Computed band gaps of crystals that contain zinc

Let's look at 18 crystals that contain zinc. We use FLEUR MaX-R8.1 with LDA to calculate their band gaps, and the table sums them up. The structures we start from come out of an earlier relaxation with r2SCAN, not with the method used here. Unlike the other columns, the mean atomic mass follows from the formula rather than from the calculations.

| crystal | structure | mean atomic mass (u) | band gap (eV) |
|---|---|---|---|
| LiZn2Pt | Heusler | 83.2 | 0.00 |
| HfZn3Al3 | R-3m | 65.1 | 0.00 |
| Cu2ZnSnS4 | I-42m | 54.9 | 0.00 |
| ZnGaInTe4 | I-4 | 108.6 | 0.83 |
| Zn2PH | P-6m2 | 40.7 | 0.00 |
| Li3ZnAg4 | Im-3m | 64.7 | 0.00 |
| Mg4Zn3O7 | R-3m | 29.0 | 2.43 |
| ZnSiAsP | I2_12_12_1 | 49.8 | 1.05 |
| ZnAlGaO4 | Imma | 32.3 | 3.19 |
| Zn2GeSnO6 | R3 | 41.8 | 1.46 |
| ZnHgTeSe | R3m | 118.1 | 0.00 |
| Mg4ZnSnO6 | P-3m1 | 31.4 | 0.60 |
| Zn5Te3Se2 | C2/m | 86.8 | 0.00 |
| CaZn3F8 | Pm-3m | 32.4 | 3.64 |
| MgZn3O4 | Pmc2_1 | 35.6 | 1.26 |
| CsZnSb | P-6m2 | 106.7 | 0.20 |
| ZnGaCuSe3 | Cm | 72.6 | 0.00 |
| MgZnSiGeP4 | I-4 | 39.3 | 1.22 |

Among these crystals, 5 contain oxygen. Their band gap averages 1.79 eV, compared with 0.53 eV for the others. If we compare any two crystals, the one with the higher mean atomic mass most often has the smaller band gap. One exception shows up with ZnGaInTe4 and Cu2ZnSnS4: ZnGaInTe4 has the higher mean atomic mass (108.6 u against 54.9 u), and still its band gap is larger, 0.83 eV against 0.00 eV.